### Calculated values of change in volume per atom and distance to the site's neighbours for point defects in crystals that contain tellurium

Calculations with rev-vdW-DF2 in Quantum ESPRESSO gave the change in volume per atom and distance to the site's neighbours of 9 point defects in crystals that contain tellurium, which are listed in the table.

| crystal | crystal structure | defect | change in volume (%) | mean distance to neighbours (Å) |
|---|---|---|---|---|
| Ge4TeSe2S | Pm | 25% Ga | -3.307 | 2.77 |
| Bi2TeSe | P3m1 | 5.56% W | -1.643 | 2.67 |
| WMoTe2Se2 | P3m1 | 25% Sb | -1.278 | 2.86 |
| WMoTe4 | P-6m2 | Sb-doped, cell of 24 atoms | -1.020 | 2.77 |
| ScGe2SbTe5 | P3m1 | Mg-doped, cell of 36 atoms | -0.647 | 3.03 |
| GeBi2Sb2Te7 | P3m1 | 25% Pb | 0.164 | 3.23 |
| WMoTe3S | P3m1 | 16.7% I | 0.398 | 2.85 |
| TaMoTe2S2 | P-6m2 | Sc-doped, cell of 24 atoms | 2.237 | 2.57 |
| WMo3Te4Se4 | P-6m2 | 25% Bi | 2.640 | 2.95 |

No clear relation between the change in volume per atom and the distance to the site's neighbours appeared in this table. Across the table, the distance to the site's neighbours ranged from 2.57 Å for Sc-doped TaMoTe2S2 to 3.23 Å for GeBi2Sb2Te7 with 25% Pb.